The Drude plasma energy and basal-plane product of resistivity and mean free path shown for these 6 crystals of space group P4/mmm are calculated values, obtained with r2SCAN in VASP 6.6.1. These calculations start from structures that had already been relaxed with PBEsol. The mean atomic mass column is read off the formula, not computed in the runs.

```
crystal,Drude plasma energy (eV),basal-plane product of resistivity and mean free path (×10⁻¹⁶ Ω m²),mean atomic mass (u)
TiTaCN,7.8,7.1,63.7
RhRu,9.8,3.8,102.0
PtIr,8.8,4.2,193.7
ZrTaCN,7.9,7.8,74.5
AuPd,6.7,8.4,151.7
AlIn,12.2,6.2,70.9
```

- A larger basal-plane product of resistivity and mean free path generally goes with a lower Drude plasma energy here, although individual crystals may not follow it.
- ZrTaCN and TiTaCN do not fit the pattern. The basal-plane product of resistivity and mean free path of ZrTaCN, 7.8 ×10⁻¹⁶ Ω m², is larger than that of TiTaCN, 7.1 ×10⁻¹⁶ Ω m², but its Drude plasma energy is higher: 7.9 eV versus 7.8 eV.
- At the top stands AuPd, whose basal-plane product of resistivity and mean free path of 8.4 ×10⁻¹⁶ Ω m² is the largest in the table. At the other end lies RhRu, at 3.8 ×10⁻¹⁶ Ω m².